# Minimum direct gap, formation energy and density for crystals that contain tungsten

I calculated the minimum direct gap, formation energy and density of 6 crystals that contain tungsten with LDA, using Quantum ESPRESSO 7.5, and put the results in the table below.

```
crystal	structure	minimum direct gap (eV)	formation energy (eV/atom)	density (g/cm³)
WMoO6	Imma	0.2	-2.34	5.7
WS2	P6_3/mmc	1.9	-1.04	8.0
WMoSe4	P-6m2	1.4	-0.67	8.5
WMoSeS3	P3m1	1.7	-0.97	7.2
Sr3W2O9	R-3c	3.3	-2.98	7.3
WSe2	P6_3/mmc	1.6	-0.60	9.7
```

I get the highest formation energy for WSe2, −0.60 eV/atom, and the lowest formation energy for Sr3W2O9, −2.98 eV/atom. As a rough trend, the entries with a higher formation energy also have a higher density.

It doesn't hold for every pair. For WMoO6 I get a formation energy of −2.34 eV/atom and a density of 5.7 g/cm³, for Sr3W2O9 a formation energy of −2.98 eV/atom and a density of 7.3 g/cm³, so WMoO6 has the higher formation energy but its density is lower. I get a mean formation energy of −0.75 eV/atom for the 3 crystals that contain selenium and −2.12 eV/atom for all others.